**Computed Poisson's ratio and Young's modulus for a set of crystals that contain sodium**

For 10 crystals that contain sodium, the Poisson's ratio and Young's modulus were computed with PET-OMAD-S. The program used was UPET. The table summarises the results.

| crystal | Poisson's ratio | Young's modulus (GPa) |
|---|---|---|
| NaNbS2 (P6_3/mmc) | 0.2457 | 119.5 |
| NaLi5 (P-62m) | 0.3547 | 10.3 |
| Na2S (antifluorite) | 0.2621 | 40.3 |
| NaHg2 (P6/mmm) | 0.3348 | 31.8 |
| Na8S3O (Pm-3m) | 0.2661 | 43.8 |
| NaInO2 (R-3m) | 0.2468 | 141.9 |
| KNa3 (Fm-3m) | 0.3710 | 4.9 |
| K3NaI4 (Pm-3m) | 0.3001 | 15.9 |
| NaYO2 (R-3m) | 0.2626 | 121.0 |
| NaAgS (Cmcm) | 0.2632 | 37.4 |

Of the crystals in the table, KNa3 has the highest Poisson's ratio, 0.3710, and NaNbS2 has the lowest, 0.2457. Broadly speaking, the Young's modulus decreases as the Poisson's ratio increases in this set, so that a higher Poisson's ratio generally means a lower Young's modulus. The trend does not hold for NaHg2 and K3NaI4. Although the Poisson's ratio of NaHg2 is higher (0.3348 compared with 0.3001), its Young's modulus of 31.8 GPa is higher than the 15.9 GPa of K3NaI4. Averaged over the 4 crystals that contain sulfur, the Poisson's ratio comes to 0.2593, compared with 0.3117 for the others.